### Longitudinal speed of sound, mean nearest-neighbour distance, Debye temperature and Poisson's ratio across crystals that contain tellurium

The numbers below are calculated, not measured. They give longitudinal speed of sound, mean nearest-neighbour distance, Debye temperature and Poisson's ratio for 16 crystals that contain tellurium, from PBEsol runs in VASP 6.6.1.

| crystal | longitudinal speed of sound (km/s) | mean nearest-neighbour distance (Å) | elastic Debye temperature (K) | Poisson's ratio |
|---|---|---|---|---|
| Zn4TeSe2S (P-42m) | 4.4 | 2.41 | 272.6 | 0.3058 |
| Mg2SnTe3 (Immm) | 3.9 | 2.98 | 243.0 | 0.2665 |
| Ca2TeS (P4/mmm) | 4.9 | 3.00 | 319.0 | 0.2333 |
| Mg6TeS5 (P3m1) | 5.5 | 2.47 | 294.4 | 0.3629 |
| Mg2ZnCdTe4 (Cm) | 3.5 | 2.71 | 179.3 | 0.3460 |
| NaBiTeSe (R3m) | 3.0 | 3.01 | 186.5 | 0.2606 |
| Al2Cu2TeS3 (C2) | 5.4 | 2.31 | 339.6 | 0.3228 |
| Li2Al3AgTe6 (P31m) | 3.5 | 2.74 | 190.3 | 0.3493 |
| Zn3SnTe4 (Pm-3m) | 3.8 | 2.92 | 235.7 | 0.2853 |
| Rb6TeSe2 (Immm) | 2.6 | 3.47 | 131.2 | 0.3052 |
| BaTeO4 (I4_1/a) | 4.2 | 1.99 | 276.3 | 0.3266 |
| Sc2Ag2TeSe3 (Fmm2) | 3.5 | 2.60 | 124.7 | 0.4429 |
| BeCd2Te3 (P3m1) | 3.5 | 2.62 | 186.8 | 0.3304 |
| Mg3HgTe2S2 (P3m1) | 3.8 | 2.56 | 195.6 | 0.3573 |
| PdPt3Te3Se5 (R3) | 4.0 | 2.58 | 221.6 | 0.3697 |
| SnPb3Te4 (Pm-3m) | 3.2 | 3.20 | 194.2 | 0.2464 |

Crystals with a larger mean nearest-neighbour distance mostly have a lower longitudinal speed of sound. It's a tendency, not a rule. The trend breaks for Ca2TeS and Sc2Ag2TeSe3. Their mean nearest-neighbour distances are 3.00 Å and 2.60 Å, their longitudinal speeds of sound 4.9 km/s and 3.5 km/s. So Ca2TeS has the larger mean nearest-neighbour distance but a higher longitudinal speed of sound. The mean nearest-neighbour distance is almost equal for Ca2TeS (3.00 Å) and NaBiTeSe (3.01 Å). The longitudinal speed of sound is not. It is 4.9 km/s for Ca2TeS and 3.0 km/s for NaBiTeSe.